Minimum optical phonon frequency, elastic constant C13 and shear modulus of crystals that contain tantalum

The following data cover 8 crystals that contain tantalum. For each crystal they give the minimum optical phonon frequency, elastic constant C13 and shear modulus, calculated with PET-OMAD-S in UPET 0.3.1.

```
crystal	min. optical phonon at Γ (cm⁻¹)	C13 (GPa)	shear modulus (GPa)
Ta5NbN6 (P-6)	154.12	154	176.2
TaWMoP3 (P-6)	143.33	187	114.4
TaVSi2As2 (P4mm)	125.89	88	106.8
Ta2VN3 (P-6m2)	120.56	153	211.8
TaW4CN4 (P-6m2)	59.19	251	160.4
Zr2Ta3Si2C3 (R3m)	31.42	142	62.1
TaWGe2 (R-3m)	-58.38	168	33.6
Ta2S5 (I4/mmm)	-66.62	46	22.0
```

Crystals with a higher shear modulus tend to have a higher minimum optical phonon frequency. Ta2VN3 runs against this tendency when compared with TaWMoP3. Its shear modulus is higher, with 211.8 GPa as opposed to 114.4 GPa. Its minimum optical phonon frequency, however, is lower, with 120.56 cm⁻¹ as opposed to 143.33 cm⁻¹. At 154.12 cm⁻¹, the minimum optical phonon frequency of Ta5NbN6 is the highest in the set. At -66.62 cm⁻¹, that of Ta2S5 is the lowest. Where a frequency in the table is negative, it should be read as imaginary. The structure is then not stable in this form.